None of the values below were measured. The density and volume per atom of these 14 crystals that contain zinc were calculated with PBE in VASP. The column for mean atomic mass is the exception here: it is read off the formula, not computed.

```
crystal    structure  mean atomic mass (u)  density (g/cm³)  volume per atom (Å³)
Mg3ZnC         Pm-3m                 30.06              2.9                  17.1
ZnBe3Se        Pm-3m                 34.28              3.8                  15.2
ZnS             Cmmm                 48.72              4.2                  19.4
ZnCd3O          P4mm                 83.72              6.8                  20.4
ZnO5           F-43m                 24.23              4.5                   9.0
Zn3In4O        P-4m2                 83.93              6.2                  22.3
ZnSe          P4/mmm                 72.18              3.7                  32.1
Zn2Be3Se5         C2                 55.27              4.7                  19.7
ZnIn2Te4         I-4                115.06              5.4                  35.1
Zn2SnN3       P6/mmm                 48.58              3.6                  22.5
ZnCd2SeS2     Cmc2_1                 72.22              4.8                  25.1
Zn3CuS4        F-43m                 48.49              2.5                  32.8
Mg2Zn3O        P-3m1                 43.46              4.9                  14.7
ZnCdH4        P4/mmm                 30.30              4.6                  10.9
```

- Looking at volume per atom alone, ZnIn2Te4 leads with 35.1 Å³, and ZnO5 trails with 9.0 Å³.
- By and large, the larger the volume per atom, the higher the mean atomic mass.
- The tendency has exceptions, among them Zn3CuS4 and ZnCd3O. Although the volume per atom of Zn3CuS4 is larger, at 32.8 Å³ against 20.4 Å³, its mean atomic mass is lower: 48.49 u against 83.72 u.